For 6 crystals that contain oxygen we compute the volume per atom, Young's modulus, refractive index and Poisson's ratio with PBE in VASP. The table gives the values.

| crystal | volume per atom (Å³) | Young's modulus (GPa) | long-wavelength refractive index | Poisson's ratio |
|---|---|---|---|---|
| Li2PbO2 (C2/c) | 15.073 | 30 | 2.20 | 0.350 |
| LaGaO3 (R-3c) | 12.189 | 195 | 2.23 | 0.297 |
| LuY2ScO6 (R3) | 13.645 | 181 | 2.07 | 0.295 |
| HfO2 (P2_1/c) | 11.670 | 255 | 2.19 | 0.292 |
| Ba2HfO4 (I4/mmm) | 17.092 | 152 | 2.09 | 0.270 |
| AlInO3 (R3c) | 10.545 | 238 | 2.06 | 0.263 |

Sorting by volume per atom, we find that the Young's modulus mostly falls as the volume per atom rises. A case that does not fit is the comparison of HfO2 (volume per atom 11.670 Å³, Young's modulus 255 GPa) with AlInO3 (volume per atom 10.545 Å³, Young's modulus 238 GPa), where the larger volume per atom is accompanied by a higher Young's modulus. The volume per atom spans from 10.545 Å³ for AlInO3 to 17.092 Å³ for Ba2HfO4.